Band gap, volume per atom and density of crystals of space group Cc

Calculated values of the band gap, volume per atom and density are reported for 9 crystals of space group Cc. VASP was used throughout, with PBEsol as the method. Unlike the other columns, the mean atomic mass is determined by the composition alone and was not calculated.

| crystal | mean atomic mass (u) | band gap (eV) | volume per atom (Å³) | density (g/cm³) |
|---|---|---|---|---|
| TaNb3P4 | 73 | 0.00 | 15.517 | 7.81 |
| Cu2GeS3 | 49 | 0.17 | 17.941 | 4.56 |
| Cu2GeSe3 | 73 | 0.00 | 21.198 | 5.70 |
| SiS2 | 31 | 2.67 | 22.940 | 2.22 |
| Cu2GeTe3 | 97 | 0.00 | 26.237 | 6.14 |
| AlInSe3 | 76 | 1.10 | 26.713 | 4.71 |
| ZnBeCdTe3 | 95 | 1.54 | 27.669 | 5.70 |
| Cd3TeSeS | 96 | 0.44 | 28.841 | 5.53 |
| Ag2GeTe3 | 112 | 0.00 | 30.221 | 6.15 |

Crystals with a higher density tend to have a smaller band gap. A deviation is observed for ZnBeCdTe3 compared with Cu2GeS3. Its density is higher (5.70 g/cm³ against 4.56 g/cm³), but its band gap (1.54 eV) is larger than that of Cu2GeS3 (0.17 eV). When the crystals are grouped, the 3 that contain sulfur show a mean density of 4.10 g/cm³, while the remainder show 6.04 g/cm³.